**Crystals of space group Pmmm that contain arsenic: formation energy and lattice parameter a**

For 8 crystals of space group Pmmm that contain arsenic I ran PBE calculations in VASP. The table shows the resulting formation energy and lattice parameter a. I didn't compute the mean atomic mass. It is simply worked out from the formula.

```
crystal      formation energy (eV/atom)  a (Å)  mean atomic mass (u)
AlCuSnAs2                          0.19  3.720                 71.82
AlIn3AsN3                          0.27  3.267                 61.05
Dy3Ni4As4                         -0.90  3.900                 92.91
Ta3As5                            -0.06  3.278                114.68
Er3Mn4As4                         -0.58  3.722                 92.84
AlCuGeAs2                          0.23  3.667                 62.60
AlAuPt10As2                       -0.28  3.981                166.04
AlCuPbAs2                          0.17  3.611                 89.51
```

The mean atomic mass and the formation energy run against each other fairly well: a higher mean atomic mass mostly means a lower formation energy, with some exceptions. One case that doesn't fit is Ta3As5 compared with Er3Mn4As4. The mean atomic mass of Ta3As5 is 114.68 u and that of Er3Mn4As4 is 92.84 u, but the formation energy of Ta3As5 (-0.06 eV/atom) is higher than the -0.58 eV/atom of Er3Mn4As4. Of all the entries, AlIn3AsN3 comes out with the highest formation energy (0.27 eV/atom), while the lowest formation energy belongs to Dy3Ni4As4 (-0.90 eV/atom).